### Table of density of states near the Fermi level and maximum atomic spin moment: point defects in crystals that contain sulfur

The table below lists the density of states near the Fermi level and maximum atomic spin moment of 14 point defects in crystals that contain sulfur, all calculated with LDA in CP2K 2026.2. These runs used structures relaxed previously with PBE+D3(BJ).

```
crystal    crystal structure                                                                defect  DOS within 0.4 eV of the Fermi level (states/eV per atom)  max. spin moment of an atom (μB)
VMo3Te2S6               P3m1                                             P-doped, cell of 36 atoms                                                      0.283                              0.89
VMoSeS3                 P3m1                                           V vacancy, cell of 23 atoms                                                      0.352                              0.00
VMoS4                  P-6m2                                             I-doped, cell of 24 atoms                                                      0.372                              0.00
TiVS4                  P-3m1  Al-doped, −2.4% biaxial strain in the (0001) plane, cell of 24 atoms                                                      0.411                              0.00
Sc2CuSeS3              P-6m2                                            Sb-doped, cell of 28 atoms                                                      0.453                              0.00
Ti2VSe2S4               P3m1                                            Sb-doped, cell of 36 atoms                                                      0.477                              1.19
ScVSe2S2                P3m1                            S vacancy (next to 3 Sc), cell of 23 atoms                                                      0.495                              0.96
VMoTe2S2                P3m1                                   Te-on-Mo antisite, cell of 24 atoms                                                      0.512                              0.74
VMoSe2S2                P3m1                                            Sb-doped, cell of 24 atoms                                                      0.516                              0.73
VS2                 P6_3/mmc                                      F interstitial, cell of 25 atoms                                                      0.535                              0.62
V2TeS3                  P3m1                                    S-on-Te antisite, cell of 24 atoms                                                      0.633                              0.98
VSeS                  P6_3mc                                            Cl-doped, cell of 24 atoms                                                      0.650                              0.56
VBiS4                  P-6m2                                            Sn-doped, cell of 24 atoms                                                      0.674                              0.00
V2TeSeS2                P3m1                                                                25% In                                                      0.727                              0.74
```

Sorting by density of states near the Fermi level does not bring the maximum atomic spin moment into any recognisable order here. The 4 crystals that contain tellurium have a mean maximum atomic spin moment of 0.84 μB, against 0.41 μB for the others.